Table of minimum direct gaps, calculated with LDA in GPAW 26.7.0, covering 10 crystals of space group R3m. All crystal structures had first been relaxed with PBE. The column of mean atomic mass was worked out from the formulae, not calculated.

| crystal | minimum direct gap (eV) | mean atomic mass (u) |
|---|---|---|
| Mg2PBr | 0.226 | 39.9 |
| GaInP2 | 0.374 | 61.6 |
| K4ZnBiAs | 0.400 | 72.2 |
| AlIn3AsP3 | 0.563 | 67.4 |
| AlInAsP | 0.829 | 61.9 |
| ZrSiC2 | 0.962 | 35.8 |
| ScAlSb2 | 1.176 | 78.9 |
| HfSiC2 | 1.196 | 57.6 |
| TiSiC2 | 1.315 | 25.0 |
| Zr3Hf2Pb5O15 | 2.938 | 76.3 |

The largest minimum direct gap in the table is that of Zr3Hf2Pb5O15 (2.938 eV), the smallest that of Mg2PBr (0.226 eV). The mean atomic mass does not follow the minimum direct gap in any obvious way across these crystals. Replacing one element by the next one down its group does not change the minimum direct gap in one direction: TiSiC2 1.315 eV, ZrSiC2 0.962 eV, HfSiC2 1.196 eV. The 4 crystals that contain phosphorus have a mean minimum direct gap of 0.498 eV, the others one of 1.331 eV.